# The maximum gap near the Fermi level and substitution energy of point defects in crystals that contain oxygen

This table gives the maximum gap near the Fermi level and substitution energy of 14 point defects in crystals that contain oxygen. The figures were calculated, using r2SCAN within VASP.

| crystal | crystal structure | defect | max. gap near the Fermi level (eV) | substitution energy (eV) |
|---|---|---|---|---|
| Sc2Si2O7 | C2/m | Lu-doped, cell of 33 atoms | 5.019 | -0.2 |
| Al2CdSO3 | R-3m | In-doped, cell of 28 atoms | 1.480 | 0.4 |
| LuScTa2O8 | P2 | Zr-doped, cell of 24 atoms | 4.544 | 1.5 |
| ZnO | wurtzite | Na-doped, cell of 36 atoms | 1.418 | 1.6 |
| La2ScInO6 | P2_1/c | Pb-doped, cell of 40 atoms | 1.922 | 3.2 |
| Ca3SiO | Imma | S-doped, cell of 30 atoms | 0.547 | 3.4 |
| Mg4SiSnO8 | F-43m | Ga-doped, cell of 28 atoms | 3.152 | 4.3 |
| LaNbO4 | C2/c | Ca-doped, cell of 24 atoms | 4.125 | 4.4 |
| MgVO3 | Cmcm | Bi-doped, cell of 40 atoms | 0.991 | 5.2 |
| SrSiO3 | cubic perovskite | S-doped, cell of 40 atoms | 2.945 | 5.6 |
| YScAlInO6 | R3 | Sn-doped, cell of 40 atoms | 3.514 | 5.9 |
| Ba2SrTi3O9 | Amm2 | Fe-doped, cell of 30 atoms | 0.581 | 6.5 |
| HfSiO4 | I4_1/amd | Sn-doped, cell of 36 atoms | 4.086 | 7.1 |
| ZrO2 | P2_1/c | Pt-doped, cell of 24 atoms | 2.509 | 10.5 |

The maximum gap near the Fermi level and the substitution energy show no obvious connection across these crystals. If we separate out the 4 crystals that contain scandium, their mean maximum gap near the Fermi level comes to 3.750 eV, compared with 2.183 eV for the rest.

All defects considered here are neutral. Their energies are given for atoms exchanged with the pure elements.